# Shear modulus and longitudinal speed of sound of crystals that contain antimony

Each row of the table is one of 12 crystals that contain antimony, and the columns give its shear modulus and longitudinal speed of sound. The numbers were calculated in MACE with MACE-MPA-0.

```json
[
  {"crystal": "AlSbO3 (cubic perovskite)", "shear modulus (GPa)": 91.66, "longitudinal speed of sound (km/s)": 7.2},
  {"crystal": "BSb (zinc blende)", "shear modulus (GPa)": 60.40, "longitudinal speed of sound (km/s)": 6.1},
  {"crystal": "Th2SbIO2 (P4mm)", "shear modulus (GPa)": 59.29, "longitudinal speed of sound (km/s)": 4.5},
  {"crystal": "Al2Ga2SbN3 (Pm)", "shear modulus (GPa)": 35.71, "longitudinal speed of sound (km/s)": 4.8},
  {"crystal": "Y2Mn2AlSb (Amm2)", "shear modulus (GPa)": 34.15, "longitudinal speed of sound (km/s)": 4.2},
  {"crystal": "AlGa3Sb3As (Cm)", "shear modulus (GPa)": 26.41, "longitudinal speed of sound (km/s)": 4.2},
  {"crystal": "GaIn3SbP3 (R3m)", "shear modulus (GPa)": 26.01, "longitudinal speed of sound (km/s)": 4.4},
  {"crystal": "Ga3In5Sb4P4 (Pm)", "shear modulus (GPa)": 23.18, "longitudinal speed of sound (km/s)": 4.1},
  {"crystal": "In3SbP2 (I-4m2)", "shear modulus (GPa)": 22.49, "longitudinal speed of sound (km/s)": 4.2},
  {"crystal": "Al8Bi3Sb3P2 (P3m1)", "shear modulus (GPa)": 20.54, "longitudinal speed of sound (km/s)": 4.2},
  {"crystal": "SnSbPS6 (R3)", "shear modulus (GPa)": 17.63, "longitudinal speed of sound (km/s)": 4.1},
  {"crystal": "NiAg11Sn3Sb (Pm)", "shear modulus (GPa)": 17.28, "longitudinal speed of sound (km/s)": 3.1}
]
```

AlSbO3 has the highest shear modulus in the table, at 91.66 GPa. The lowest shear modulus belongs to NiAg11Sn3Sb, at 17.28 GPa. Across the table, a higher shear modulus tends to go with a higher longitudinal speed of sound. Y2Mn2AlSb and GaIn3SbP3 go against this tendency. Y2Mn2AlSb has the higher shear modulus of the two (34.15 GPa against 26.01 GPa), yet its longitudinal speed of sound (4.2 km/s) is lower than that of GaIn3SbP3 (4.4 km/s).